**Mean nearest-neighbour distance and formation energy of crystals of space group Pm**

Using VASP with PBE, mean nearest-neighbour distance and formation energy were calculated for 14 crystals of space group Pm. The table gives the results.

```
crystal,mean nearest-neighbour distance (Å),formation energy (eV/atom)
Ga3In3Te5Se,2.95,-0.26
Mg3In3Ge2,2.88,-0.04
Mg3CdCo2Te6,2.70,-0.37
Mn2Cd4Te3Se3,2.68,-0.42
GaIn3As4,2.59,-0.24
AlNi2Cu3,2.51,-0.06
Pd4Ir4Si7Ge,2.43,-0.62
ZrTiV2Co4Si4,2.37,-0.69
Ta3SbS10,2.35,-0.49
Co3Ni5Si3Ge5,2.32,-0.36
Al2Ga2As3N,2.22,-0.27
Al3InAsPN2,2.06,-0.46
Hf2SiGeO8,1.92,-2.72
Ta3VO10,1.89,-2.66
```

The mean nearest-neighbour distance mostly follows the formation energy: the higher the one, the larger the other, with some exceptions. Compare Al2Ga2As3N with Pd4Ir4Si7Ge. The formation energy of Al2Ga2As3N is −0.27 eV/atom, that of Pd4Ir4Si7Ge −0.62 eV/atom, and yet the mean nearest-neighbour distance of Al2Ga2As3N (2.22 Å) is smaller than that of Pd4Ir4Si7Ge (2.43 Å). Some of these crystals exist only on paper. Calculations like these cannot say which ones can be made.